The table below gathers 17 crystals of space group Cm and gives their band gap, Young's modulus, bulk modulus and mean nearest-neighbour distance, all calculated with PBEsol in VASP.

| crystal | band gap (eV) | Young's modulus (GPa) | bulk modulus (GPa) | mean nearest-neighbour distance (Å) |
|---|---|---|---|---|
| TaAg2Pt2 | 0.00 | 215 | 207.98 | 2.7321 |
| ThZrTiO6 | 3.25 | 158 | 149.49 | 1.9964 |
| Sc2TiSiO7 | 4.11 | 153 | 146.37 | 1.7781 |
| Al3Ga2As2P3 | 1.32 | 114 | 79.95 | 2.3795 |
| AlIn2As2P | 0.62 | 83 | 64.84 | 2.4598 |
| Mg2ZnCdS4 | 2.08 | 54 | 63.18 | 2.3927 |
| Cd3HgS4 | 0.60 | 46 | 61.08 | 2.5281 |
| Al2GaCd3As3Se3 | 0.77 | 69 | 60.75 | 2.4846 |
| CdHg3S4 | 0.00 | 44 | 60.13 | 2.5388 |
| In2CdSnAs3P | 0.00 | 69 | 57.55 | 2.5747 |
| Mg6SbAs3 | 0.59 | 57 | 53.14 | 2.6770 |
| ZnCd3Te2SeS | 0.49 | 45 | 50.58 | 2.5234 |
| Mg6Sb3As | 0.19 | 39 | 46.78 | 2.7793 |
| Ba2Mg4SbAs3 | 0.81 | 78 | 46.04 | 2.8338 |
| LuGaO3 | 2.65 | 55 | 40.81 | 1.8806 |
| Mg3ZnCd2Te6 | 1.30 | 37 | 40.16 | 2.7233 |
| Ba2Mg4Bi3As | 0.53 | 61 | 37.99 | 2.9480 |

There is a general trend linking the two properties. Crystals whose bulk modulus is higher mostly have a Young's modulus that is higher too. Cd3HgS4 and Ba2Mg4SbAs3 go against the tendency: Cd3HgS4 has the higher bulk modulus of the two (61.08 GPa against 46.04 GPa), while its Young's modulus is lower (46 GPa against 78 GPa). The Young's modulus spans a range from 37 GPa for Mg3ZnCd2Te6 up to 215 GPa for TaAg2Pt2.